### Ionisation energy and band gap of films with (10-10) faces

The table below covers 18 films with (10-10) faces. The ionisation energy and band gap in it were calculated with PBE0@PBE, using GPAW. The structures weren't relaxed again. They had been relaxed with PBE before.

| crystal | crystal structure | film | ionisation energy (eV) | band gap (eV) |
|---|---|---|---|---|
| SiGe(10-10) | wurtzite | 6.8 Å, H-capped | 5.3 | 2.3 |
| Al4InN5(10-10) | – | 14 Å, In at the surface | 5.9 | 2.4 |
| CdTe(10-10) | wurtzite | 12.1 Å | 6.1 | 2.5 |
| ZnS(10-10) | P6_3mc | 11.1 Å | 6.3 | 2.8 |
| Al2GaB3P3N3(10-10) | P31m | 14.3 Å | 5.7 | 2.8 |
| ZnTe(10-10) | wurtzite | 15.1 Å | 6.1 | 3.0 |
| CdS(10-10) | wurtzite | 10.9 Å | 7.0 | 3.0 |
| C(10-10) | P6_3/mmc | 17.4 Å, H-capped | 3.7 | 3.2 |
| AlP(10-10) | wurtzite | 16.8 Å | 6.5 | 3.2 |
| AlGa5N6(10-10) | P31m | 4.8 Å | 6.8 | 3.2 |
| GaN(10-10) | wurtzite | 5.6 Å | 6.9 | 3.6 |
| ZnO(10-10) | wurtzite | 5.7 Å | 7.8 | 3.7 |
| Al5GaN6(10-10) | P31m | 4.7 Å | 6.7 | 3.8 |
| SiC(10-10) | P6_3mc | 10.7 Å, H-capped | 6.0 | 4.2 |
| AlN(10-10) | wurtzite | 10.8 Å | 6.9 | 4.6 |
| BN(10-10) | wurtzite | 13.3 Å | 7.7 | 6.0 |
| Ca2PbF6(10-10) | P-3m1 | 3.5 Å | 9.1 | 6.3 |
| Rb2SnF6(10-10) | P-3m1 | 21.4 Å | 9.7 | 8.2 |

Among these crystals, Rb2SnF6(10-10) has the largest band gap, 8.2 eV, while SiGe(10-10) has the smallest, 2.3 eV. If you sort by band gap, you'll see that the ionisation energy mostly goes up along with it, so a larger band gap tends to come with a higher ionisation energy.

Against the trend, SiC(10-10) has a larger band gap than CdS(10-10), 4.2 eV against 3.0 eV, and an ionisation energy that is lower, 6.0 eV against 7.0 eV. Going by the trend, C(10-10) has the larger band gap, 3.2 eV against 2.5 eV for CdTe(10-10), so one would expect the usual ordering in ionisation energy. It does not hold here either, since 3.7 eV for C(10-10) is lower than 6.1 eV for CdTe(10-10).